### Elastic constant C11 and shear modulus in crystals of two elements

For this comparison I took 17 crystals of two elements and calculated their elastic constant C11 and shear modulus with PBEsol, using the unnamed plane-wave code.

\begin{tabular}{lrrr}
\hline
crystal & structure & C11 (GPa) & shear modulus (GPa) \\
\hline
CaLa & CsCl type & 33.67 & 15 \\
Sn4Pb & I-4m2 & 64.06 & 17 \\
LaLu & WC type & 54.77 & 17 \\
HfC & zinc blende & 169.55 & 22 \\
Nb7V & I4/mmm & 218.10 & 30 \\
GdSb & rock salt & 157.80 & 35 \\
Th2Sn & I4/mcm & 117.13 & 38 \\
ThAg2 & P6/mmm & 178.22 & 41 \\
Nb3W & Fm-3m & 316.87 & 46 \\
Nb7Ru & I4/mmm & 288.18 & 70 \\
ScNi2 & cubic Laves & 228.98 & 71 \\
MgBe3 & P-6m2 & 156.79 & 75 \\
Nb5Mo3 & P4/mmm & 383.55 & 75 \\
Ni7Pd & Fm-3m & 304.97 & 100 \\
NbMo5 & P4/mmm & 468.14 & 116 \\
Ti2N & rutile & 323.13 & 127 \\
TiIr7 & Fm-3m & 586.07 & 233 \\
\hline
\end{tabular}

I see a general tendency for the elastic constant C11 to be higher when the shear modulus is higher. It is a tendency, not a law. The rule does not hold for MgBe3 compared with Nb7V. Its shear modulus is higher (75 GPa versus 30 GPa), but its elastic constant C11 is lower (156.79 GPa versus 218.10 GPa). Th2Sn and HfC also go against the trend. With 38 GPa, the shear modulus of Th2Sn is higher than the 22 GPa of HfC, but its elastic constant C11 is lower, at 117.13 GPa compared with 169.55 GPa. The highest shear modulus in the table belongs to TiIr7, at 233 GPa, and the lowest to CaLa, at 15 GPa.